The calculations cover 17 crystals of two elements. They were run with LDA in the unnamed plane-wave code. The table collects the resulting maximum zone-centre phonon frequency without LO shift and volume per atom.

```
crystal	structure	max. phonon at Γ, no LO shift (cm⁻¹)	volume per atom (Å³)
TlAg	P4/mmm	107	20.7
K3Sb	Fm-3m	122	34.3
GePb3	P2/m	162	26.9
AuSb2	Pa-3	164	24.2
PdSb2	Pa-3	203	22.0
NiRu	P4/mmm	249	11.6
SrMg2	P6_3/mmc	250	29.1
SiGe	NiAs type	265	17.2
Mg3Al4	C2/m	295	18.1
Al3Cd	P-6m2	305	17.1
CaF2	fluorite	339	12.6
LiAg2	P2/m	380	15.0
CeO2	I4_1/amd	484	17.3
VC	rock salt	585	8.5
BAs	zinc blende	700	13.2
MoO2	rutile	735	10.6
GeO2	P3_121	920	12.9
```

Of all crystals in the table, K3Sb has the largest volume per atom, at 34.3 Å³. The smallest volume per atom belongs to VC, at 8.5 Å³. A larger volume per atom usually means a lower maximum zone-centre phonon frequency without LO shift in this table. The link is a tendency, not an exact one.

One exception is CeO2 against NiRu. CeO2 has the larger volume per atom (17.3 Å³ against 11.6 Å³). Yet its maximum zone-centre phonon frequency without LO shift is higher: 484 cm⁻¹ against 249 cm⁻¹. The 3 crystals that contain antimony have a mean volume per atom of 26.8 Å³. The others have a mean of 16.5 Å³.